Minimum direct gap, volume per atom and density of crystals that contain rhodium

Here are 8 crystals that contain rhodium, each with its minimum direct gap, volume per atom and density. The numbers come from calculations with vdW-DF-cx, run in SIESTA.

```
crystal,structure,minimum direct gap (eV),volume per atom (Å³),density (g/cm³)
NbRhSi,half-Heusler,0.75,16.90,7.331
NaTl2RhF6,Fm-3m,1.74,15.33,7.027
NbRhPb,half-Heusler,0.96,20.34,10.966
NbRhGe,half-Heusler,0.99,17.50,8.491
NbRhSn,half-Heusler,0.87,19.52,8.919
Rb2NaRhF6,Fm-3m,1.91,15.34,4.448
CuRhO2,R-3m,0.95,11.69,7.045
K2NaRhF6,Fm-3m,1.95,14.78,3.574
```

At the top of the volume per atom scale sits NbRhPb, with 20.34 Å³. At the bottom sits CuRhO2, with 11.69 Å³. Crystals with a higher density tend to have a larger volume per atom as well. The tendency does not hold for CuRhO2 and Rb2NaRhF6. Of the two, CuRhO2 has the higher density, at 7.045 g/cm³ compared with 4.448 g/cm³. But its volume per atom of 11.69 Å³ is smaller than the 15.34 Å³ of Rb2NaRhF6. A crystal's density is its mean atomic mass divided by its volume per atom. With mass in u and volume in Å³, a factor of 1.6605 converts the result to g/cm³. The mean volume per atom comes to 18.56 Å³ for the 4 crystals that contain niobium. It comes to 14.29 Å³ for all the others. Take NaTl2RhF6 and CuRhO2. Their density is almost equal, at 7.027 g/cm³ and 7.045 g/cm³. Yet the volume per atom is 15.33 Å³ for one and 11.69 Å³ for the other. Whether all of these crystals can be made is a question these calculations leave open. Some exist only on paper.